Calculated effective hole mass, minimum direct gap and electronic permittivity of crystals of four elements

This table covers 9 crystals of four elements. Their effective hole mass, minimum direct gap and electronic permittivity were obtained from calculations with r2SCAN+D3(BJ)-ATM in the unnamed code.

| crystal | structure | hole mass (mₑ) | minimum direct gap (eV) | electronic relative permittivity |
|---|---|---|---|---|
| WMoSeS3 | P3m1 | 0.77 | 1.65 | 11.42 |
| TaCuAg2Te4 | P-42m | 0.57 | 1.79 | 7.30 |
| CaInAsO | P6_3mc | 0.25 | 1.34 | 7.02 |
| CaGaAsO | P6_3mc | 0.24 | 2.28 | 6.88 |
| LuYV2O8 | I-4 | 2.15 | 3.06 | 4.73 |
| HfZn2SiO6 | R3 | 3.01 | 4.22 | 4.14 |
| Zn2SiSnO6 | R3 | 2.44 | 2.92 | 4.02 |
| CaAlNO | Pmc2_1 | 1.21 | 2.83 | 3.92 |
| CaZnC2O6 | R-3 | 2.26 | 5.72 | 2.91 |

Crystals with a larger effective hole mass generally have a larger minimum direct gap as well. Take WMoSeS3 and CaGaAsO. The effective hole mass of WMoSeS3 is larger, 0.77 mₑ against 0.24 mₑ, but its minimum direct gap, 1.65 eV, is smaller than that of CaGaAsO, 2.28 eV. A mean minimum direct gap of 4.29 eV applies to the 3 crystals that contain zinc, while the rest average 2.16 eV.